# Crystals that contain tantalum: calculated mean nearest-neighbour distance and minimum optical phonon frequency

We calculate the mean nearest-neighbour distance and minimum optical phonon frequency of 9 crystals that contain tantalum with PBEsol, using the unnamed code, and collect the results in the table below.

```
crystal     structure  mean nearest-neighbour distance (Å)  min. optical phonon at Γ (cm⁻¹)
TiTa2Al        P4/mmm                                2.796                           116.58
LiTa2AgTe6       C2/m                                2.777                           -45.12
TaIrWMo         F-43m                                2.727                            86.18
TaMoSi           Fmmm                                2.551                           117.64
TaSbS2          P-6m2                                2.527                            43.84
Ba2TaFeO6       Fm-3m                                2.170                           119.62
SrTa2SnO6      P4/mmm                                2.170                           -41.82
ScTaPb2O6        I4/m                                2.127                           -75.76
TaAlO4       I4_1/amd                                1.779                           136.38
```

Of all entries, TiTa2Al shows the largest mean nearest-neighbour distance (2.796 Å) and TaAlO4 the smallest (1.779 Å). Knowing the mean nearest-neighbour distance of a crystal here tells you little about its minimum optical phonon frequency. TiTa2Al (2.796 Å) and LiTa2AgTe6 (2.777 Å) hardly differ in mean nearest-neighbour distance. Their minimum optical phonon frequency values, 116.58 cm⁻¹ and -45.12 cm⁻¹, differ clearly. In this table, a negative frequency stands for an imaginary one. An imaginary frequency tells you that the structure is not stable in this form.